Calculated values of the Debye temperature, bulk modulus and longitudinal speed of sound are reported here for 9 crystals that contain sulfur. All calculations used PBEsol as implemented in VASP.

| crystal | structure | elastic Debye temperature (K) | bulk modulus (GPa) | longitudinal speed of sound (km/s) |
|---|---|---|---|---|
| K4SeS | P4/mmm | 213.33 | 18.70 | 3.83 |
| In2HgS4 | I-4 | 196.02 | 30.04 | 3.12 |
| NaLiS | half-Heusler | 345.86 | 34.56 | 5.47 |
| Mg4TeS3 | P3m1 | 272.51 | 50.12 | 5.12 |
| ZnCd3Te2S2 | Cmm2 | 199.78 | 52.70 | 3.75 |
| BeCd3Se2S2 | P3m1 | 222.15 | 59.81 | 4.10 |
| Sn6SeS5 | P-3m1 | 281.36 | 60.74 | 4.37 |
| Ga4Ag2As2Se3S | C2 | 247.69 | 63.82 | 4.21 |
| W2S5O | I4/mmm | 351.36 | 117.36 | 5.95 |

A higher Debye temperature is, for the most part, accompanied by a higher longitudinal speed of sound. The tendency does not hold for Sn6SeS5 compared with Mg4TeS3. Although the Debye temperature of Sn6SeS5 is higher, 281.36 K as opposed to 272.51 K, its longitudinal speed of sound of 4.37 km/s is lower than the 5.12 km/s of Mg4TeS3. The longitudinal speed of sound ranges from 3.12 km/s for In2HgS4 to 5.95 km/s for W2S5O.